**Table of maximum atomic spin moment and degree of spin polarisation near the Fermi level for crystals that contain cobalt**

In the following table you will find 8 crystals that contain cobalt together with their maximum atomic spin moment and degree of spin polarisation near the Fermi level. All of these numbers were calculated with PBEsol in FLEUR.

| crystal | max. spin moment of an atom (μB) | degree of spin polarisation (%) |
|---|---|---|
| CoAgW4 (R-3m) | 0.3 | 3 |
| Co3Mo (P6_3/mmc) | 0.3 | 0 |
| Co3Sn2 (R-3m) | 0.5 | 51 |
| Co4NiCu5 (P4/mmm) | 1.5 | 70 |
| Co2NiRh (P4/mmm) | 1.7 | 47 |
| CoPt (WC type) | 1.9 | 62 |
| FeCoNiCu (Pmm2) | 2.5 | 54 |
| Fe4Co3Ni (Cmmm) | 2.7 | 71 |

The mean maximum atomic spin moment is 2.1 μB for the 4 crystals that contain nickel and 0.8 μB for all other crystals here. A higher degree of spin polarisation near the Fermi level usually goes with a larger maximum atomic spin moment here. Compare Co4NiCu5 with FeCoNiCu. Although Co4NiCu5 has the higher degree of spin polarisation near the Fermi level, 70 % against 54 %, its maximum atomic spin moment of 1.5 μB is smaller than that of FeCoNiCu, 2.5 μB.